Crystals that contain cadmium: calculated minimum direct gaps

Using VASP with PBEsol0, minimum direct gaps were calculated for 7 crystals that contain cadmium. The table gives the results. All calculations start from structures relaxed with PBE. Mean atomic mass follows from the chemical formula alone and is given for comparison.

```
crystal   structure  minimum direct gap (eV)  mean atomic mass (u)
ZnCdO2          R3m                    1.929                 52.45
Cd2HgS3        P3m1                    1.881                 86.93
Ga2CdTe4        I-4                    2.302                108.89
CdHgSeS        P3m1                    1.172                106.01
Al2CdTe4        I-4                    2.936                 96.68
In2CdTe4        I-4                    2.030                121.78
MgCdSeS        P3m1                    2.716                 61.94
```

For these entries, mean atomic mass and minimum direct gap appear unrelated. Averaged over the 3 crystals that contain tellurium, the minimum direct gap is 2.423 eV, against 1.925 eV for the rest. Of all entries, Al2CdTe4 has the largest minimum direct gap (2.936 eV) and CdHgSeS the smallest (1.172 eV). In Al2CdTe4 2.936 eV, Ga2CdTe4 2.302 eV, In2CdTe4 2.030 eV, only one element changes, moving down its group, and each step lowers the minimum direct gap.